The table below lists the minimum direct gap and electron affinity of 7 sheets that contain oxygen, which I calculated with rVV10 in the unnamed code.

\begin{tabular}{lrrr}
\hline
crystal & form & minimum direct gap (eV) & electron affinity (eV) \\
\hline
AuHO2 & 2 layers & 1.6 & 5.35 \\
PbO & 3 layers & 2.0 & 2.83 \\
CoAuH4O4 & 2 layers & 0.8 & 3.29 \\
MgH2O2 & 2 layers & 3.4 & 1.24 \\
CaCl2O4 & 2 layers & 2.4 & 2.50 \\
MgMn2O8 & single layer & 1.8 & 6.69 \\
SnO & 3 layers & 2.3 & 3.32 \\
\hline
\end{tabular}

Sorting by electron affinity roughly reverses the order by minimum direct gap, since larger electron affinities tend to come with smaller minimum direct gaps. One pair that does not fit is MgMn2O8 (electron affinity 6.69 eV, minimum direct gap 1.8 eV) and CoAuH4O4 (electron affinity 3.29 eV, minimum direct gap 0.8 eV). The electron affinity of MgMn2O8 is larger, and still its minimum direct gap is larger. CoAuH4O4 and SnO have nearly the same electron affinity (3.29 eV and 3.32 eV) but clearly different minimum direct gaps: 0.8 eV and 2.3 eV.